Sheets that contain tin: interlayer binding energy and band gap

The numbers below are calculated, not measured. They give interlayer binding energy and band gap for 6 sheets that contain tin, from PBE+D3(BJ) runs in Quantum ESPRESSO.

| crystal | form | binding energy of the two layers (J/m²) | band gap (eV) |
|---|---|---|---|
| SnO2 | turned 180°, O over O | 0.19 | 2.4 |
| SnS2 | parallel, S over Sn | 0.28 | 1.3 |
| SnSeS | parallel, Se over Se | 0.33 | 0.8 |
| SnSe2 | parallel, Se over a deeper Se | 0.36 | 0.6 |
| SnTeSe | parallel, Te over Sn | 0.37 | 0.0 |
| SnTe2 | parallel, Te over a deeper Te | 0.49 | 0.0 |

Band gap and interlayer binding energy tend to go opposite ways. Where the band gap is larger, the interlayer binding energy is usually lower.